**Computed values of ionisation energy, band gap, mean nearest-neighbour distance and electron affinity, films that contain potassium**

For 18 films that contain potassium, we calculated the ionisation energy, band gap, mean nearest-neighbour distance and electron affinity with PBE, using GPAW. The results are collected in the following table.

| crystal | crystal structure | film | ionisation energy (eV) | band gap (eV) | mean nearest-neighbour distance (Å) | electron affinity (eV) |
|---|---|---|---|---|---|---|
| KF(001) | rock salt | 13.5 Å | 6.0 | 5.174 | 2.6884 | 0.81 |
| CsKCl2(110) | – | 9 Å, Cs at the surface | 5.0 | 3.980 | 3.1670 | 0.99 |
| Rb2KCl3(110) | – | 8 Å, Rb at the surface | 5.3 | 4.118 | 3.3094 | 1.17 |
| KClO3(100) | Pnma | 20.7 Å | 6.5 | 5.339 | 1.7876 | 1.17 |
| KNaTe(001) | Pnma | 4.7 Å | 3.2 | 1.857 | 3.1355 | 1.32 |
| KCl(110) | rock salt | 15.8 Å | 5.8 | 4.350 | 3.1263 | 1.44 |
| K2Si2Pb2O7(10-10) | P-3 | 14.9 Å | 4.7 | 3.100 | 1.9065 | 1.60 |
| CsKBr2(11-20) | R-3m | 7.5 Å | 5.2 | 3.535 | 3.3759 | 1.70 |
| K2BrCl(11-20) | R-3m | 6.9 Å | 5.5 | 3.772 | 3.1785 | 1.72 |
| K3P(0001) | P6_3/mmc | 10.1 Å | 2.1 | 0.260 | 3.3601 | 1.84 |
| K6BrCl5(110) | P2/m | 11.8 Å | 5.3 | 3.338 | 3.0202 | 1.95 |
| CsK2I3(110) | – | 10 Å, K at the surface | 5.2 | 2.867 | 3.8245 | 2.34 |
| RbKAu2(110) | Heusler | 5.8 Å | 3.5 | 1.050 | 3.3676 | 2.43 |
| KYS2(11-20) | R-3m | 6.1 Å | 4.3 | 1.811 | 2.7804 | 2.46 |
| K5Br2Cl3(100) | C2/m | 13.3 Å | 6.3 | 3.772 | 3.0921 | 2.53 |
| K2S3(100) | Cmc2_1 | 7.3 Å | 4.6 | 1.620 | 2.5120 | 2.99 |
| KYC4(010) | C2/m | 5.8 Å | 5.5 | 2.336 | 1.7435 | 3.12 |
| KInTe2(101) | I4/mcm | 11.3 Å | 4.8 | 1.296 | 2.9775 | 3.51 |

Looking at the band gap column, the values range from 0.260 eV for K3P(0001) up to 5.339 eV for KClO3(100). Crystals with a larger band gap mostly have a higher ionisation energy as well. This does not hold for CsKCl2(110) and KYC4(010). The band gap of CsKCl2(110) is larger (3.980 eV against 2.336 eV), but its ionisation energy of 5.0 eV is lower than the 5.5 eV of KYC4(010). Averaged over the 7 crystals that contain chlorine, the band gap is 4.096 eV. For the remaining crystals the mean is 2.264 eV.